Screening of crystals that contain oxygen by effective hole mass, formation energy, minimum direct gap and effective electron mass

Using the unnamed code with r2SCAN, we computed the effective hole mass, formation energy, minimum direct gap and effective electron mass for a set of 9 crystals that contain oxygen, listed in the table that follows.

| crystal | structure | hole mass (mₑ) | formation energy (eV/atom) | minimum direct gap (eV) | electron mass (mₑ) |
|---|---|---|---|---|---|
| SrZrAl2O6 | P4/mmm | 0.820 | -3.2273 | 2.74 | 0.650 |
| HfSiO4 | Cmmm | 1.731 | -3.1314 | 2.42 | 0.564 |
| LuGaO3 | C2/m | 1.270 | -2.9650 | 3.46 | 0.363 |
| MgTi2GeO6 | R3 | 3.263 | -2.7372 | 2.23 | 2.406 |
| BaSrCa2Sb2O | I4mm | 0.266 | -1.8966 | 1.00 | 0.209 |
| MgZnCd2O4 | P3m1 | 0.724 | -1.6674 | 0.59 | 0.191 |
| Rb2Ag2SiGeO6 | C2 | 1.196 | -1.6604 | 2.00 | 0.414 |
| ZnCdSb2O7 | Imma | 3.035 | -1.5184 | 1.58 | 0.231 |
| Li8Te3O | Pm-3m | 0.648 | -1.2051 | 2.13 | 0.404 |

At the top of the range, the formation energy of Li8Te3O is highest, at -1.2051 eV/atom. At the bottom sits SrZrAl2O6, with -3.2273 eV/atom. The minimum direct gap and the formation energy pull in opposite directions. A larger minimum direct gap usually means a lower formation energy. Not every crystal fits, though. Li8Te3O has a minimum direct gap of 2.13 eV against 1.00 eV for BaSrCa2Sb2O, but its formation energy, at -1.2051 eV/atom, is higher than the -1.8966 eV/atom of BaSrCa2Sb2O.

Not every crystal here is known to be makeable. Calculations of this kind can't settle that, and some exist only on paper.